A table of point defects in crystals that contain selenium with their outward shift of the neighbours, maximum shift of a host atom and defect formation energy

Let us work through a set of 10 point defects in crystals that contain selenium. Their outward shift of the neighbours, maximum shift of a host atom and defect formation energy were calculated with SevenNet 0.13.0 at the SevenNet-0+D3(BJ) level and are listed below.

| crystal | crystal structure | defect | mean outward shift of neighbours (Å) | max. shift of a host atom (Å) | defect formation energy (eV) |
|---|---|---|---|---|---|
| MgZn4Se4S | R3m | Se vacancy (site 3 of 4), cell of 29 atoms | −0.32 | 0.641 | 3.71 |
| Ga4Se3S | Imm2 | Se vacancy (site 1 of 3), cell of 31 atoms | −0.18 | 0.218 | 2.29 |
| Zr2Sn2Se3S5 | Cm | Se-on-Sn antisite (next to 4 S and 2 Se), cell of 24 atoms | −0.06 | 0.066 | 2.05 |
| W4Se3S5 | Cm | S-on-Se antisite (site 3 of 3), cell of 24 atoms | −0.05 | 0.055 | −0.56 |
| Ga3InSe3S | P3m1 | S-on-Se antisite (site 1 of 3), cell of 32 atoms | −0.03 | 0.032 | −0.23 |
| Ga3InSe2S2 | P3m1 | S-on-Se antisite (site 1 of 2), cell of 32 atoms | −0.03 | 0.036 | −0.27 |
| Zr2SeS3 | P3m1 | Se-on-S antisite (site 1 of 3), cell of 24 atoms | 0.03 | 0.031 | 0.45 |
| SnSe2 | CdI2 type | Sn-on-Se antisite, cell of 27 atoms | 0.04 | 0.142 | 1.69 |
| WMoTeSe3 | P3m1 | Se vacancy (site 3 of 3), cell of 23 atoms | 0.07 | 0.255 | 3.22 |
| WMoTe2Se2 | P3m1 | Te-on-Se antisite (next to 3 Mo), cell of 24 atoms | 0.08 | 0.075 | 0.50 |

If we sort the crystals by outward shift of the neighbours, the defect formation energy values come out in no recognisable order. The mean outward shift of the neighbours is −0.09 Å for the 7 crystals that contain sulfur and 0.06 Å for those that do not. Of all the crystals listed, the Te-on-Se antisite in WMoTe2Se2 has the largest outward shift of the neighbours, 0.08 Å, while the Se vacancy in MgZn4Se4S has the smallest, −0.32 Å. We treat the defects as neutral and take the energies for atoms exchanged with the pure elements.